Table 1 gives calculated values of Poisson's ratio and longitudinal speed of sound for 13 crystals that contain nickel. The calculations used EAM and were run in LAMMPS. The mean atomic mass is included for reference. It is obtained from the formula rather than computed.

```
crystal            Poisson's ratio  longitudinal speed of sound (km/s)  mean atomic mass (u)
Fe7Ni (Pmmm)                0.3227                               6.012                  56.2
Fe2Ni3Pd3 (Pm)              0.3730                               4.572                  75.9
FeNiPdPt (P2/m)             0.3746                               4.446                 104.0
Co3Ni4Cu (P2/m)             0.3121                               5.554                  59.4
Fe2Co3Ni3 (P-4m2)           0.3325                               5.278                  58.1
FeNi2Pt (Pmm2)              0.3645                               4.385                  92.1
Co9Ni2Pt (P4/mmm)           0.3464                               5.047                  70.2
Fe5Ni2 (C2/m)               0.3660                               4.773                  56.7
FeCoNiPt (Pm)               0.3714                               4.340                  92.1
Co2Ni4Pt3 (C2/m)            0.3705                               4.396                 104.2
Ni2Pd (Immm)                0.3455                               4.647                  74.6
Fe3Co2Ni7 (Pmm2)            0.3190                               5.343                  58.0
Al4NiPt (I422)              0.4371                               3.333                  60.3
```

The data show a tendency for the Poisson's ratio and the longitudinal speed of sound to move in opposite directions. A crystal with a higher Poisson's ratio mostly has a lower longitudinal speed of sound. A counterexample is found in Fe2Ni3Pd3 and FeNi2Pt. With 0.3730 against 0.3645, Fe2Ni3Pd3 has the higher Poisson's ratio. With 4.572 km/s against 4.385 km/s, its longitudinal speed of sound is still higher than that of FeNi2Pt.

Of the crystals listed, Al4NiPt has the highest Poisson's ratio, at 0.4371. The lowest Poisson's ratio belongs to Co3Ni4Cu, at 0.3121. The mean Poisson's ratio is 0.3774 over the 6 crystals that contain platinum. Over all other crystals it is 0.3387.